# A computational survey of minimum optical phonon frequency, formation energy and elastic constant C33 in crystals of space group R3m that contain carbon

For 9 crystals of space group R3m that contain carbon, the minimum optical phonon frequency, formation energy and elastic constant C33 given below were computed with MACE at the MACE-MPA-0 level.

```
crystal    min. optical phonon at Γ (cm⁻¹)  formation energy (eV/atom)  C33 (GPa)
TiVC                                204.65                     -0.5354        259
TiTaC                               164.69                     -0.6173        281
TiSiC2                              137.15                     -0.0661        230
HfTiAl4C5                            92.04                     -0.3906        308
ZrMoCN                               86.69                     -0.7463        326
HfTi6C2N5                            82.19                     -1.5334        476
HfSiC2                               65.94                      0.0784        288
ZrSiC2                               38.55                      0.1395        238
ZrGeC2                               15.96                      0.3290        187
```

The highest elastic constant C33 in the table, 476 GPa, belongs to HfTi6C2N5, and the lowest, 187 GPa, to ZrGeC2. The data indicate an inverse tendency: where the formation energy is higher, the elastic constant C33 is mostly lower. One departure from the trend concerns HfTiAl4C5 and TiTaC: the formation energy of HfTiAl4C5 is higher (-0.3906 eV/atom versus -0.6173 eV/atom), yet its elastic constant C33 (308 GPa) is higher than that of TiTaC (281 GPa). In the series TiSiC2 230 GPa, ZrSiC2 238 GPa, HfSiC2 288 GPa, where a single element is replaced by the next member of its group, the elastic constant C33 increases at every step. The mean elastic constant C33 is 357 GPa for the 3 crystals that contain hafnium and 254 GPa for all others.